The table lists the lattice parameter a and maximum zone-centre phonon frequency without LO shift of 13 crystals of the CsCl type, which we calculate with LDA in GPAW.

```
crystal  a (Å)  max. phonon at Γ, no LO shift (cm⁻¹)
SrCd     3.905                                112.02
NbW      3.180                                237.99
ZnAu     3.101                                148.56
HfZn     3.220                                170.43
GaFe     2.835                                270.56
YIr      3.353                                150.43
SrHg     3.864                                 96.64
ScAl     3.307                                296.30
TiPt     3.115                                151.36
YRh      3.354                                146.79
TlBr     3.834                                 46.77
LaZn     3.644                                125.15
MnAu     3.105                                194.07
```

The maximum zone-centre phonon frequency without LO shift is highest for ScAl, at 296.30 cm⁻¹, and lowest for TlBr, at 46.77 cm⁻¹. Crystals with a larger lattice parameter a mostly have a lower maximum zone-centre phonon frequency without LO shift. The tendency does not hold for ScAl and ZnAu. Although ScAl has the larger lattice parameter a of the two, 3.307 Å against 3.101 Å, its maximum zone-centre phonon frequency without LO shift of 296.30 cm⁻¹ is higher than the 148.56 cm⁻¹ of ZnAu.